# Results for crystals that contain sodium: band gaps

The table below lists the band gaps of 9 crystals that contain sodium, as calculated with SCAN in GPAW. Structural relaxation was carried out earlier with PBE, and the relaxed structures served as input for these calculations. Unlike the other columns, the mean atomic mass comes from the formula of each crystal rather than from the calculations.

```
crystal               band gap (eV)  mean atomic mass (u)
Na4Tl3Hg (P-4m2)               0.00                   113
Ba6NaSc (P-6m2)                0.00                   111
NaSr2CBr (P4mm)                0.00                    58
Na2ZrWS4 (P-6m2)               0.00                    56
NaLi2TiCuSe4 (P-42m)           1.77                    52
NaZr2CoCl11 (C2/m)             2.11                    44
Na7LiO4 (P-43m)                2.56                    19
Na5Li3O4 (P-43m)               3.11                    17
NaH (rock salt)                4.31                    12
```

For most pairs of crystals in the table, the one whose band gap is larger has the lower mean atomic mass. For the 3 entries that contain lithium, the band gap averages 2.48 eV, compared with 1.07 eV for all other entries. Whether every crystal listed here can actually be made is not something these calculations reveal, and some are known only as hypothetical structures.